### Density of states near the Fermi level, net spin moment per atom and degree of spin polarisation near the Fermi level of crystals that contain gallium

Take 9 crystals that contain gallium. Their density of states near the Fermi level, net spin moment per atom and degree of spin polarisation near the Fermi level, as listed below, were obtained from PBE calculations in FLEUR. All structures had already been relaxed with PBEsol. The values here were calculated on those structures.

| crystal | DOS within 0.2 eV of the Fermi level (states/eV per atom) | net moment per atom (μB) | degree of spin polarisation (%) |
|---|---|---|---|
| Ga3Co2Ir (P4/mmm) | 0.40 | 0.10 | 28 |
| Mn2GaB2 (Cmmm) | 0.59 | 0.13 | 29 |
| V2Mn3Ga2Co (R3m) | 0.47 | 0.23 | 79 |
| MnGa2Pt4Re (R-3m) | 0.67 | 0.71 | 4 |
| Mn2GaCo4Si (R-3m) | 0.37 | 1.13 | 96 |
| Mn2GaCo4Ge (R-3m) | 0.40 | 1.13 | 89 |
| Mn2GaCo4Sn (R-3m) | 0.44 | 1.14 | 77 |
| Mn2GaCo4Pb (R-3m) | 0.46 | 1.15 | 68 |
| GaFe6Sn (P4/mmm) | 0.50 | 1.68 | 65 |

Now compare the density of states near the Fermi level with the degree of spin polarisation near the Fermi level. Crystals whose density of states near the Fermi level is higher mostly have a lower degree of spin polarisation near the Fermi level. This is a tendency, not a strict rule. V2Mn3Ga2Co and Ga3Co2Ir break the pattern. The density of states near the Fermi level of V2Mn3Ga2Co is higher: 0.47 states/eV per atom against 0.40 states/eV per atom. But its degree of spin polarisation near the Fermi level is higher: 79 % against 28 %. Calculations like these do not tell us whether all of these crystals can be made. Some of them exist only on paper.